For 7 crystals that contain carbon, the effective electron mass and minimum direct gap were calculated with PBE using SIESTA. The results are collected in the following table. The underlying structures are those obtained from an earlier relaxation with r2SCAN. The mean atomic mass in the table is not a calculated result but follows directly from the chemical formula.

```
crystal    structure  electron mass (mₑ)  mean atomic mass (u)  minimum direct gap (eV)
ZrSiC2        P6_3mc                0.47                 35.83                      0.9
Tl2CO3      P6_3/mcm                0.37                 78.13                      1.0
K2PtC2         P-3m1                0.27                 59.46                      1.1
Cs2CO3      P6_3/mcm                0.62                 54.30                      3.6
Rb2CO3      P6_3/mcm                0.50                 38.49                      3.9
Na2ScPCO7     P2_1/m                4.21                 20.49                      4.4
CsLuC2O6        C2/c                1.01                 42.79                      4.5
```

Ordering the crystals by effective electron mass shows that the minimum direct gap mostly follows. Those with a larger effective electron mass usually have a larger minimum direct gap. The trend does not hold for all pairs. The effective electron mass of ZrSiC2 is larger than that of K2PtC2 (0.47 mₑ against 0.27 mₑ), but its minimum direct gap is smaller (0.9 eV against 1.1 eV). Of all crystals listed, CsLuC2O6 shows the largest minimum direct gap (4.5 eV). At the other end of the range stands ZrSiC2, with 0.9 eV.